Crystals that contain molybdenum: calculated effective electron mass and minimum direct gap

Listed below are 15 crystals that contain molybdenum together with their effective electron mass and minimum direct gap, as calculated with PBE+D3(BJ) using VASP.

\begin{tabular}{lrr}
\hline
crystal & electron mass (mₑ) & minimum direct gap (eV) \\
\hline
WMoTe2Se2 (Imm2) & 0.492 & 0.92 \\
MoTeSe (P6\_3mc) & 0.495 & 1.30 \\
MoTeSe (C2/m) & 0.510 & 0.94 \\
MoSe2 (P6\_3/mmc) & 0.520 & 1.46 \\
W3MoTe2Se6 (P3m1) & 0.529 & 1.15 \\
W3MoTe2Se6 (Pm) & 0.575 & 0.94 \\
WMo3Se2S6 (P-6m2) & 0.581 & 0.87 \\
MoS2 (P6\_3/mmc) & 0.581 & 1.71 \\
WMoTeS3 (Pmn2\_1) & 0.592 & 1.23 \\
Mo2TeS3 (Imm2) & 0.637 & 0.66 \\
Mo2TeSe3 (P-3m1) & 0.664 & 0.88 \\
Mo4Te3SeS4 (Pm) & 0.668 & 0.99 \\
Mo4TeSeS6 (Pm) & 0.726 & 1.12 \\
TaVMo2O11 (R3m) & 0.809 & 1.32 \\
MoAsF (R3m) & 0.840 & 1.30 \\
\hline
\end{tabular}

The effective electron mass and the minimum direct gap show no clear relation in this table. Of all entries, MoS2 shows the largest minimum direct gap and Mo2TeS3 the smallest, with values of 1.71 eV and 0.66 eV.

The minimum direct gap of MoS2 is 1.71 eV and that of WMoTeS3 is 1.23 eV, a clear difference, even though their effective electron mass is nearly equal at 0.581 mₑ and 0.592 mₑ. The mean minimum direct gap is 1.01 eV among the 10 crystals that contain tellurium and 1.33 eV among the others.